# Volume per atom, density and transverse speed of sound of crystals of space group C2/m

The table lists volume per atom, density and transverse speed of sound for 19 crystals of space group C2/m, calculated with PBEsol in the unnamed code.

```json
[
  {"crystal": "RbK5F6", "volume per atom (Å³)": 19.250, "density (g/cm³)": 2.839, "transverse speed of sound (km/s)": 2.5},
  {"crystal": "Sc2Si2O7", "volume per atom (Å³)": 11.453, "density (g/cm³)": 3.402, "transverse speed of sound (km/s)": 4.6},
  {"crystal": "Al5Cu", "volume per atom (Å³)": 15.219, "density (g/cm³)": 3.609, "transverse speed of sound (km/s)": 3.1},
  {"crystal": "YS2", "volume per atom (Å³)": 22.137, "density (g/cm³)": 3.826, "transverse speed of sound (km/s)": 2.8},
  {"crystal": "Li3Al2GaO6", "volume per atom (Å³)": 8.316, "density (g/cm³)": 4.002, "transverse speed of sound (km/s)": 4.9},
  {"crystal": "NbAlO4", "volume per atom (Å³)": 11.752, "density (g/cm³)": 4.330, "transverse speed of sound (km/s)": 4.2},
  {"crystal": "Ti2NiS4", "volume per atom (Å³)": 15.272, "density (g/cm³)": 4.391, "transverse speed of sound (km/s)": 3.8},
  {"crystal": "Si3GeO8", "volume per atom (Å³)": 8.227, "density (g/cm³)": 4.792, "transverse speed of sound (km/s)": 6.2},
  {"crystal": "In2ICl", "volume per atom (Å³)": 31.475, "density (g/cm³)": 5.170, "transverse speed of sound (km/s)": 1.3},
  {"crystal": "Li3In2CoO6", "volume per atom (Å³)": 9.971, "density (g/cm³)": 5.626, "transverse speed of sound (km/s)": 3.1},
  {"crystal": "Ba2Ag2O3", "volume per atom (Å³)": 22.055, "density (g/cm³)": 5.791, "transverse speed of sound (km/s)": 1.7},
  {"crystal": "Sr4MnPdO6", "volume per atom (Å³)": 14.496, "density (g/cm³)": 5.802, "transverse speed of sound (km/s)": 3.3},
  {"crystal": "GeSn3O8", "volume per atom (Å³)": 11.449, "density (g/cm³)": 6.729, "transverse speed of sound (km/s)": 3.8},
  {"crystal": "Ce3TiO8", "volume per atom (Å³)": 12.122, "density (g/cm³)": 6.806, "transverse speed of sound (km/s)": 2.6},
  {"crystal": "Ce3SnO8", "volume per atom (Å³)": 12.663, "density (g/cm³)": 7.290, "transverse speed of sound (km/s)": 2.9},
  {"crystal": "Ni2BC", "volume per atom (Å³)": 7.983, "density (g/cm³)": 7.291, "transverse speed of sound (km/s)": 3.3},
  {"crystal": "Ti3TaMn4", "volume per atom (Å³)": 13.015, "density (g/cm³)": 8.681, "transverse speed of sound (km/s)": 3.2},
  {"crystal": "ZnCdHgO3", "volume per atom (Å³)": 13.194, "density (g/cm³)": 8.944, "transverse speed of sound (km/s)": 1.4},
  {"crystal": "NbW4Mo", "volume per atom (Å³)": 15.871, "density (g/cm³)": 16.116, "transverse speed of sound (km/s)": 3.0}
]
```

A higher transverse speed of sound generally goes with a smaller volume per atom in this set. An exception: the transverse speed of sound of Ti2NiS4 is higher than that of Ce3TiO8 (3.8 km/s against 2.6 km/s), whereas its volume per atom is larger (15.272 Å³ against 12.122 Å³). Not all of these crystals are necessarily possible to make. Calculations like these do not decide this, and some exist only on paper.